The table lists the effective hole mass, effective electron mass and minimum direct gap of 11 crystals of four elements. All values come from calculations with HSE06 in the unnamed code. The calculations use crystal structures relaxed beforehand with another method, r2SCAN.

| crystal | hole mass (mₑ) | electron mass (mₑ) | minimum direct gap (eV) |
|---|---|---|---|
| La2MgHfO6 (R-3) | 1.032 | 1.5 | 6.340 |
| CuCNO (Cm) | 2.953 | 1.3 | 4.335 |
| GaPSe2S2 (C2) | 0.749 | 0.8 | 3.009 |
| LiGaSnS4 (I-4) | 0.756 | 0.4 | 3.372 |
| NaGaSnS4 (I-4) | 0.938 | 0.4 | 3.480 |
| Ba2Sr2P2O (I4/mmm) | 0.356 | 0.3 | 1.280 |
| Cu2GeTeS2 (Imm2) | 0.295 | 0.3 | 1.248 |
| MgAg2SnS4 (I-42m) | 0.506 | 0.2 | 1.641 |
| MgPb2Te2Se (I4/mmm) | 0.154 | 0.2 | 1.540 |
| MgAg2SnSe4 (I-42m) | 0.314 | 0.1 | 1.016 |
| ZnAg2GeTe4 (I-4) | 0.179 | 0.1 | 0.872 |

The table places La2MgHfO6 at the top in minimum direct gap with 6.340 eV and ZnAg2GeTe4 at the bottom with 0.872 eV. Crystals with a larger minimum direct gap tend to have a larger effective hole mass as well, though not in every case. Against the trend, the effective hole mass of MgPb2Te2Se is smaller than that of MgAg2SnSe4, 0.154 mₑ against 0.314 mₑ, although its minimum direct gap is larger, 1.540 eV against 1.016 eV. Among the crystals that contain oxygen, 3 in number, the minimum direct gap averages 3.985 eV. Among the rest it averages 2.022 eV.